## Crystals that contain lead: calculated shear modulus and volume per atom

We calculated the shear modulus and volume per atom of 11 crystals that contain lead with PBE+D3(BJ) in the unnamed code. The table gives the values.

| crystal | structure | shear modulus (GPa) | volume per atom (Å³) |
|---|---|---|---|
| PtPb2 | P-3m1 | 14 | 25.80 |
| SnPbO2 | P4mm | 21 | 18.70 |
| CdPbI4 | R-3m | 7 | 38.43 |
| SiPbO3 | Cmcm | 76 | 11.20 |
| ZnPbI4 | R-3m | 5 | 35.98 |
| CdPbI4 | P3m1 | 7 | 38.43 |
| SnPb3O4 | I4mm | 15 | 19.58 |
| Na2SiPbO4 | Pmmm | 41 | 11.64 |
| Sn3PbO4 | I4mm | 21 | 18.21 |
| PbGeO3 | Cmcm | 65 | 12.41 |
| PtPbS4 | P-3m1 | 21 | 20.15 |

A larger volume per atom tended to go with a lower shear modulus in this set. Comparing CdPbI4 (R-3m) with ZnPbI4 went against the tendency: the volume per atom of CdPbI4 (R-3m) was larger (38.43 Å³ against 35.98 Å³), yet its shear modulus was higher (7 GPa against 5 GPa). Averaged over the 3 crystals that contain iodine, the volume per atom was 37.61 Å³. For the other crystals, the mean was 17.21 Å³.